For 12 indium-doped crystals, the table gives the maximum gap near the Fermi level, change in volume per atom and distance to the site's neighbours as calculated with PBEsol in VASP.

| crystal | crystal structure | defect | max. gap near the Fermi level (eV) | change in volume (%) | mean distance to neighbours (Å) |
|---|---|---|---|---|---|
| Si2GeSnO8 | Pm | In-doped, cell of 48 atoms | 2.4 | 0.7 | 2.088 |
| SrTiO3 | I4/mcm | In-doped, cell of 40 atoms | 1.9 | 2.7 | 2.099 |
| MgZnO2 | Pmn2_1 | In-doped, cell of 32 atoms | 1.5 | 2.8 | 2.107 |
| Al2O3 | R-3c | In-doped, cell of 40 atoms | 5.1 | 3.0 | 2.114 |
| ZrHfO4 | P-4m2 | In-doped, cell of 24 atoms | 3.9 | 1.8 | 2.116 |
| GeSn3O8 | P2/m | In-doped, cell of 24 atoms | 1.0 | 1.6 | 2.130 |
| SiC | zinc blende | In-doped, cell of 32 atoms | 1.3 | 3.0 | 2.136 |
| ZnCdGe2P4 | I-4 | In-doped, cell of 32 atoms | 0.9 | 1.1 | 2.542 |
| SrCdPI | Pmm2 | In-doped, cell of 32 atoms | 0.8 | 0.5 | 2.543 |
| AlGa2As3 | Imm2 | In-doped, cell of 30 atoms | 0.8 | 1.5 | 2.601 |
| ZnTe | zinc blende | In-doped, cell of 32 atoms | 1.0 | 2.5 | 2.891 |
| Zn2CdHgTe4 | I-4 | In-doped, cell of 32 atoms | 0.4 | 1.1 | 2.905 |

A larger distance to the site's neighbours is, for the most part, accompanied by a smaller maximum gap near the Fermi level. In-doped Al2O3 and In-doped Si2GeSnO8 go against this tendency: In-doped Al2O3 has the larger distance to the site's neighbours of the two (2.114 Å against 2.088 Å), yet its maximum gap near the Fermi level, 5.1 eV, is larger than that of In-doped Si2GeSnO8, 2.4 eV. Taking the 6 crystals that contain oxygen as a group, their mean distance to the site's neighbours is 2.109 Å, against 2.603 Å for all others. The largest distance to the site's neighbours in the table belongs to In-doped Zn2CdHgTe4, the smallest distance to the site's neighbours to In-doped Si2GeSnO8.